Below are Fermi velocity and density of states near the Fermi level of 8 crystals of the CsCl type. All values were calculated in FLEUR MaX-R8.1 with PBE. The structures used here were relaxed with PBEsol in advance.

| crystal | mean Fermi velocity (×10⁵ m/s) | DOS within 0.2 eV of the Fermi level (states/eV per atom) |
|---|---|---|
| LaSm | 1.1 | 4.865 |
| TiNi | 3.5 | 1.364 |
| TiPd | 3.7 | 1.489 |
| TiNb | 3.9 | 1.955 |
| TiPt | 3.9 | 1.411 |
| YAu | 6.1 | 0.609 |
| InBi | 11.1 | 0.579 |
| GaIn | 14.4 | 0.409 |

Crystals with a higher Fermi velocity mostly have a lower density of states near the Fermi level. Compared with TiNi, TiNb has the higher Fermi velocity (3.9 ×10⁵ m/s against 3.5 ×10⁵ m/s), yet its density of states near the Fermi level of 1.955 states/eV per atom is higher than the 1.364 states/eV per atom of TiNi.